Here I have collected mean nearest-neighbour distance, density and lattice parameter c for 6 crystals of space group Fmm2 that contain tin. All values were calculated with LDA, using CP2K 2026.2.

```
crystal      mean nearest-neighbour distance (Å)  density (g/cm³)    c (Å)
Si3SnO8                                   1.6208              2.4  13.4890
Si3Sn                                     2.3926              3.5  10.0441
Si2Ge4SnPb                                2.4661              5.8  11.6173
Si2Ge2Sn3Pb                               2.5274              5.9  12.0692
Co2Sn3Pb                                  2.6888             10.6   8.8473
AlCu2Sn3                                  2.7076              7.7   9.1399
```

Crystals with a higher density tend to have a smaller lattice parameter c, though not in every case. Si2Ge2Sn3Pb and Si3Sn go against this tendency. Si2Ge2Sn3Pb has the higher density (5.9 g/cm³ against 3.5 g/cm³), yet its lattice parameter c is larger (12.0692 Å against 10.0441 Å). The largest lattice parameter c in the table belongs to Si3SnO8 (13.4890 Å), the smallest to Co2Sn3Pb (8.8473 Å).